# Crystals that contain tellurium and their density, effective hole mass and minimum direct gap

The table contains 20 crystals that contain tellurium. For each crystal it shows the density, effective hole mass and minimum direct gap, calculated with r2SCAN in VASP.

| crystal | structure | density (g/cm³) | hole mass (mₑ) | minimum direct gap (eV) |
|---|---|---|---|---|
| Mg4TeSe3 | P-43m | 3.431 | 0.534 | 2.69 |
| Mg3Te2Se | P3m1 | 3.625 | 0.616 | 2.48 |
| Mg6CdTe4Se3 | R3m | 3.900 | 0.415 | 1.78 |
| Ca3Te2Se | P-6m2 | 4.092 | 0.473 | 2.92 |
| MgSnTeSe | P3m1 | 4.290 | 0.174 | 0.55 |
| ScAlCdTe4 | I-4 | 4.711 | 1.113 | 1.85 |
| Mg2ZnCd2Te5 | R3m | 4.875 | 0.321 | 1.55 |
| Mg3Zn2Cd3Te8 | Pm | 4.922 | 0.350 | 1.64 |
| LiTaTeO6 | Imma | 5.117 | 1.333 | 3.67 |
| LiBiTeO6 | Imma | 5.263 | 3.162 | 0.81 |
| ZnBeTe2 | P3m1 | 5.343 | 0.333 | 2.34 |
| BaTe2 | I4/mcm | 5.498 | 0.410 | 1.51 |
| Zn4CdTe4Se | R3m | 5.587 | 0.306 | 0.81 |
| Ge5Te4S | Cm | 5.643 | 0.270 | 0.81 |
| Ge2TeSe | R3m | 5.686 | 0.251 | 0.81 |
| CdCu2SiTe4 | I-42m | 5.764 | 0.195 | 0.74 |
| GeBi2Te2S2 | Cm | 6.069 | 0.202 | 0.45 |
| Lu2SnTe | I-42d | 6.247 | 0.544 | 0.60 |
| BeHg2PbTe4 | R3m | 6.771 | 0.240 | 0.56 |
| Pb2TeSe | P4/mmm | 8.025 | 0.111 | 0.43 |

When the crystals are compared by density, those with a higher density mostly have a smaller minimum direct gap. The tendency does not hold for BaTe2 and MgSnTeSe. For BaTe2, the density is 5.498 g/cm³ and the minimum direct gap is 1.51 eV. For MgSnTeSe, they are 4.290 g/cm³ and 0.55 eV. So BaTe2 has the higher density but the larger minimum direct gap. Of all crystals in the table, Pb2TeSe has the highest density and Mg4TeSe3 the lowest.